**Films with (110) faces that contain oxygen: band gap and ionisation energy**

The table lists band gap and ionisation energy for 9 films with (110) faces that contain oxygen. I calculated all values with LDA in CP2K.

```
crystal         crystal structure                    film  band gap (eV)  ionisation energy (eV)
CsKO(110)            half-Heusler                  11.7 Å           1.05                   2.409
Mn2As2O7(110)                C2/m                   5.2 Å           1.28                   5.871
Mg2ZnSnO4(110)                  –  8 Å, Sn at the surface           1.84                   4.780
LaSO(110)                    Cmce                   5.4 Å           1.91                   3.980
Mg2ZnGeO4(110)                  –  8 Å, Ge at the surface           1.98                   4.256
TiO2(110)                  rutile                  13.0 Å           2.00                   7.709
MgO(110)              zinc blende                   6.4 Å           2.60                   5.591
ZrO2(110)                I4_1/amd                   7.1 Å           3.21                   6.179
ScAsO4(110)              I4_1/amd                   7.1 Å           3.29                   8.015
```

Of all entries, ScAsO4(110) has the largest band gap (3.29 eV) and CsKO(110) the smallest (1.05 eV). Where the ionisation energy is higher, the band gap is mostly larger as well. Compare Mn2As2O7(110) and Mg2ZnGeO4(110). The ionisation energy of Mn2As2O7(110) is higher (5.871 eV against 4.256 eV), but its band gap, 1.28 eV, is smaller than that of Mg2ZnGeO4(110), 1.98 eV.